These 13 films that contain aluminium are listed with their electron affinity, ionisation energy and band gap, which we calculated with PBE+D3(BJ) in VASP 6.6.1. We used structures already relaxed with PBEsol and did not relax them again.

```
crystal          crystal structure    film  electron affinity (eV)  ionisation energy (eV)  band gap (eV)
Al3AsP2(11-20)                P3m1   3.9 Å                     3.8                   5.879           2.12
AlN(10-10)                wurtzite  10.8 Å                     3.0                   5.645           2.68
Al2InP3(11-20)                P3m1   7.9 Å                     4.2                   5.587           1.40
NaLiAl2Se4(110)             C222_1  13.2 Å                     3.0                   5.461           2.45
AlGaInN3(010)                   Cm   9.7 Å                     4.2                   5.433           1.21
AlGa2As3(11-20)               P3m1  10.1 Å                     4.3                   5.038           0.74
AlIn2Sb2P(010)                  Cm   8.8 Å                     3.9                   4.928           1.01
Al4N3F3(100)                    C2  16.2 Å                     3.1                   4.762           1.68
AlGa2SbAs2(100)               Imm2   8.3 Å                     4.0                   4.750           0.73
GaAlSb2(11-20)                 R3m   8.7 Å                     4.0                   4.669           0.62
Al4PN3(11-20)                 P3m1   8.2 Å                     3.5                   4.467           1.00
CaAlAs(11-20)                 P3m1   9.9 Å                     3.3                   3.670           0.33
Na3AlP2(001)                  Ibam   4.5 Å                     2.2                   2.876           0.72
```

Knowing the band gap here tells you little about the electron affinity. The mean electron affinity is 4.1 eV for the 4 crystals that contain gallium and 3.3 eV for all the others. AlGa2As3(11-20) has the largest electron affinity in the table, 4.3 eV, while Na3AlP2(001) has the smallest, 2.2 eV. Compare AlGa2SbAs2(100) and Na3AlP2(001): the band gap is almost equal (0.73 eV against 0.72 eV), the electron affinity is not (4.0 eV against 2.2 eV).